Worked example with sheets that contain tellurium and their work function, interlayer binding energy and density of states near the Fermi level

We calculated the work function, interlayer binding energy and density of states near the Fermi level for 6 sheets that contain tellurium and collected the results in the table below. The method was PBE+D3(BJ), and the program was GPAW 26.7.0.

```
crystal                              form  work function (eV)  binding energy of the two layers (J/m²)  DOS within 0.2 eV of the Fermi level (states/eV per atom)
HfTe2                parallel, Te over Hf                 4.7                                    0.427                                                        0.3
B2TeS2              turned 180°, S over S                 3.7                                    0.310                                                        0.3
ZrTe2                parallel, Te over Zr                 4.9                                    0.446                                                        0.3
Ge2P2Te               parallel, P over Ge                 5.0                                    0.507                                                        0.4
TiTe2    turned 180°, Te over a deeper Te                 4.8                                    0.549                                                        0.5
VTe2                  parallel, Te over V                 4.5                                    0.585                                                        0.6
```

The density of states near the Fermi level and the interlayer binding energy tended to move together. Crystals whose density of states near the Fermi level was higher mostly had an interlayer binding energy that was higher.